**Films that contain tin: mean nearest-neighbour distance and surface energy**

We calculated mean nearest-neighbour distance and surface energy for 9 films that contain tin with SevenNet-l3i5, using SevenNet 0.13.0. The table gives the results.

| crystal | crystal structure | film | mean nearest-neighbour distance (Å) | surface energy (J/m²) |
|---|---|---|---|---|
| HfSnO4(100) | Cmmm | 6.7 Å | 2.0201 | 0.75 |
| SnSiO4(100) | Pmn2_1 | 4.4 Å | 1.7447 | 1.31 |
| Ti3Sn(10-11) | P6_3/mmc | 3.4 Å | 2.5545 | 1.42 |
| Cu3Sn(0001) | P6_3/mmc | 6.4 Å | 2.6323 | 0.88 |
| MgSnAs2(11-20) | R3m | 6.5 Å | 2.5828 | 0.43 |
| SiGeSnN4(010) | P2_1/m | 4.7 Å | 1.7931 | 1.79 |
| SnPbSe2(11-20) | R-3m | 4.3 Å | 2.7847 | 0.14 |
| AuSn4(110) | Ccce | 11.6 Å | 2.8531 | 0.23 |
| MgSnN2(11-20) | R3m | 3.4 Å | 1.9725 | 1.09 |

- Where the mean nearest-neighbour distance is larger, the surface energy is mostly lower.
- Ti3Sn(10-11) departs from this. Its mean nearest-neighbour distance is larger than that of MgSnN2(11-20) (2.5545 Å against 1.9725 Å), yet its surface energy is higher (1.42 J/m² against 1.09 J/m²).
- With almost equal mean nearest-neighbour distance, 2.5545 Å for Ti3Sn(10-11) and 2.5828 Å for MgSnAs2(11-20), the two differ clearly in surface energy: 1.42 J/m² against 0.43 J/m².
- SiGeSnN4(010) has the highest surface energy in the table, 1.79 J/m². The lowest surface energy, 0.14 J/m², belongs to SnPbSe2(11-20).